For this screening we calculated the volume per atom, formation energy and density of 9 crystals of space group Pm using PET-OMat-S+D3(BJ) as implemented in UPET, and the results are collected in the table.

```
crystal       volume per atom (Å³)  formation energy (eV/atom)  density (g/cm³)
Y3Al3In2N8                    14.0                      -1.119            5.106
Si2GeN4                       11.1                      -0.905            3.956
Mg4Zn4TeSe7                   25.0                      -0.863            4.314
BiSb3S4Br4                    26.3                      -0.676            5.373
Ga3InSe4                      25.6                      -0.526            5.182
Bi2Sb2Te5Se                   32.0                      -0.199            7.164
Al2Ga2Sb2AsP                  25.1                      -0.186            4.485
Hg4SeS3                       25.0                      -0.175            8.129
As3PTe6                       26.6                       0.013            6.382
```

The density and the formation energy follow each other fairly well. A higher density usually means a higher formation energy. Compare BiSb3S4Br4 with Al2Ga2Sb2AsP: the density is higher for BiSb3S4Br4 (5.373 g/cm³ against 4.485 g/cm³), while the formation energy is lower (-0.676 eV/atom against -0.186 eV/atom). The same happens with Y3Al3In2N8 and Mg4Zn4TeSe7. Although Y3Al3In2N8 has the higher density of the two (5.106 g/cm³ versus 4.314 g/cm³), its formation energy is lower, with -1.119 eV/atom for Y3Al3In2N8 against -0.863 eV/atom for Mg4Zn4TeSe7. The formation energy spans from -1.119 eV/atom for Y3Al3In2N8 up to 0.013 eV/atom for As3PTe6.